For 6 point defects in crystals that contain aluminium, the maximum atomic spin moment, maximum gap near the Fermi level and distance to the site's neighbours given below were calculated with PBEsol using VASP.

| crystal | crystal structure | defect | max. spin moment of an atom (μB) | max. gap near the Fermi level (eV) | mean distance to neighbours (Å) |
|---|---|---|---|---|---|
| AlGa3O6 | Cm | 16.7% Zn | 0.1 | 2.6 | 2.0679 |
| ScAl2N3 | Cm | 8.33% C | 0.3 | 2.4 | 2.0287 |
| ScAlBi2O6 | R-3 | Pb-doped, cell of 40 atoms | 0.2 | 2.1 | 2.4672 |
| AlGaO3 | R-3 | Pb-doped, cell of 40 atoms | 0.2 | 2.0 | 2.2682 |
| Al2TeSe | – | Bi-doped, sheet, cell of 36 atoms | 0.2 | 1.2 | 2.7018 |
| AlInAs2 | Cm | Ti-doped, cell of 24 atoms | 0.7 | 0.8 | 2.4846 |

Ti-doped AlInAs2 has the smallest maximum gap near the Fermi level (0.8 eV), and AlGa3O6 with 16.7% Zn the largest (2.6 eV). Crystals with a larger maximum gap near the Fermi level generally have a smaller distance to the site's neighbours. AlGa3O6 with 16.7% Zn departs from this: its maximum gap near the Fermi level is larger than that of ScAl2N3 with 8.33% C (2.6 eV against 2.4 eV), yet its distance to the site's neighbours is larger (2.0679 Å against 2.0287 Å).